The following table collects calculated values of the distance to the site's neighbours and change in volume per atom for 7 point defects in crystals that contain oxygen. Each value was obtained with PET-OMat-S, as implemented in UPET 0.3.1.

| crystal | crystal structure | defect | mean distance to neighbours (Å) | change in volume (%) |
|---|---|---|---|---|
| SnO2 | P3_121 | 11.1% Ga | 1.87 | -5.2 |
| HfO2 | P4_2/nmc | Ti-doped, −3% biaxial strain in the (001) plane, cell of 24 atoms | 1.89 | -0.5 |
| AlGaO3 | C2/m | 16.7% Mg | 1.94 | 1.1 |
| YAlO3 | Pnma | Zn-doped, cell of 40 atoms | 2.07 | 2.2 |
| TiVO3 | R3c | Sn-doped, cell of 40 atoms | 2.11 | 1.6 |
| MgO | rock salt | N-doped, cell of 32 atoms | 2.12 | 1.4 |
| LaYAl2O6 | R32 | Cd-doped, cell of 40 atoms | 2.20 | 5.1 |

Crystals with a larger change in volume per atom tend to have a larger distance to the site's neighbours as well. The tendency does not hold for Zn-doped YAlO3 and N-doped MgO: Zn-doped YAlO3 has the larger change in volume per atom, 2.2 % against 1.4 %, but a smaller distance to the site's neighbours, 2.07 Å against 2.12 Å.